Maximum atomic spin moment and maximum gap near the Fermi level of point defects in crystals that contain lithium from calculation

The maximum atomic spin moment and maximum gap near the Fermi level shown in the table for 12 point defects in crystals that contain lithium are not measured but computed, using LAK as implemented in VASP. The structures used here were not relaxed with the same method but had been relaxed beforehand with r2SCAN.

\begin{tabular}{lrrrr}
\hline
crystal & crystal structure & defect & max. spin moment of an atom (μB) & max. gap near the Fermi level (eV) \\
\hline
Li3BrCl2 & Immm & Te-doped, cell of 30 atoms & 0.44 & 3.8 \\
Li2TiO3 & C2/c & Li vacancy (site 2 of 2), cell of 35 atoms & 0.08 & 3.2 \\
Li2TaNbO6 & R3 & Hf-doped, cell of 40 atoms & 0.15 & 4.0 \\
Li2S & antifluorite & Cd-doped, cell of 48 atoms & 0.25 & 3.2 \\
Li4Nb3Mn3Te2O16 & Cm & Mn-on-Li antisite (site 4 of 4), cell of 28 atoms & 4.50 & 0.8 \\
Li2PtH4 & I4/mmm & Li vacancy, cell of 27 atoms & 0.20 & 2.2 \\
BaLiF3 & cubic perovskite & F interstitial, cell of 41 atoms & 0.45 & 5.3 \\
Li3N & P6/mmm & C-doped, cell of 32 atoms & 0.39 & 1.0 \\
Li2SiO3 & Cmc2\_1 & Al-doped, cell of 36 atoms & 0.37 & 5.8 \\
Li3TaO4 & I-43m & Li vacancy, cell of 31 atoms & 0.14 & 4.9 \\
LiTaO3 & R3c & Al-doped, cell of 40 atoms & 0.52 & 3.2 \\
LiHS & Pmc2\_1 & P-doped, cell of 24 atoms & 0.37 & 2.1 \\
\hline
\end{tabular}

Of all the crystals in the table, the Mn-on-Li antisite in Li4Nb3Mn3Te2O16 has the largest maximum atomic spin moment, at 4.50 μB, whereas the Li vacancy in Li2TiO3 has the smallest maximum atomic spin moment, at 0.08 μB. For this set of crystals, the maximum atomic spin moment and the maximum gap near the Fermi level vary largely independently of one another.